# Table of Poisson's ratio, lattice parameter b, maximum zone-centre phonon frequency without LO shift and formation energy for crystals of space group P-1 that contain nitrogen

For 9 crystals of space group P-1 that contain nitrogen we calculated the Poisson's ratio, lattice parameter b, maximum zone-centre phonon frequency without LO shift and formation energy with rVV10, using the unnamed code, and the results are collected in the following table.

| crystal | Poisson's ratio | b (Å) | max. phonon at Γ, no LO shift (cm⁻¹) | formation energy (eV/atom) |
|---|---|---|---|---|
| H7C14IN2 | 0.3199 | 8.081 | 3117 | 0.003 |
| H7C14BrN2 | 0.3340 | 8.013 | 3122 | −0.008 |
| SiH22C16Br6N2F2 | 0.3578 | 8.062 | 3168 | −0.367 |
| H2C9S2I2N2 | 0.3152 | 8.155 | 3105 | 0.081 |
| HgH4C3NF2 | 0.3589 | 7.274 | 3132 | −0.512 |
| NiH12C12N2Cl4 | 0.3607 | 7.194 | 3159 | −0.265 |
| H2C9S2Br2N2 | 0.3082 | 7.800 | 3102 | 0.042 |
| Te2H3C4NO | 0.2824 | 6.795 | 3055 | −0.010 |
| PbH22C16Br6N2F2 | 0.3725 | 8.176 | 3178 | −0.356 |

The Poisson's ratio spans from 0.2824 for Te2H3C4NO to 0.3725 for PbH22C16Br6N2F2. The maximum zone-centre phonon frequency without LO shift and the Poisson's ratio mostly rise together here.

SiH22C16Br6N2F2 and HgH4C3NF2 go against this. Although SiH22C16Br6N2F2 has the higher maximum zone-centre phonon frequency without LO shift of the two, 3168 cm⁻¹ against 3132 cm⁻¹, its Poisson's ratio is lower, 0.3578 against 0.3589. Taking only the 3 crystals that contain fluorine, we get a mean Poisson's ratio of 0.3631. The other crystals give 0.3201.